## Point defects in crystals that contain aluminium: change in volume per atom and gap between filled and empty levels

For 6 point defects in crystals that contain aluminium we calculated the change in volume per atom and gap between filled and empty levels with PBEsol in the unnamed plane-wave code. The values are set out in the following table.

```
crystal,crystal structure,defect,change in volume (%),gap between filled and empty levels (eV)
AlPO4,I-4,"Ga-doped, −1% biaxial strain in the (001) plane, cell of 48 atoms",-0.1,5.57
AlAs,zinc blende,"Br-doped, cell of 54 atoms",0.4,0.04
ScAl2InN4,I-4,"Zr-doped, cell of 32 atoms",1.1,0.00
AlAgO2,R-3m,"Ga-doped, cell of 28 atoms",1.2,1.40
AlCuSe2,I-42d,"Sn-doped, cell of 32 atoms",1.6,0.00
AlGaIn2As2P2,Fmm2,"Pb-doped, cell of 32 atoms",2.8,0.00
```

Broadly, change in volume per atom and gap between filled and empty levels move in opposite directions: where the change in volume per atom is larger, the gap between filled and empty levels is usually smaller. Compare Ga-doped AlAgO2 with Br-doped AlAs: change in volume per atom 1.2 % against 0.4 %, gap between filled and empty levels 1.40 eV against 0.04 eV. Here the larger change in volume per atom comes with a larger gap between filled and empty levels, contrary to the tendency.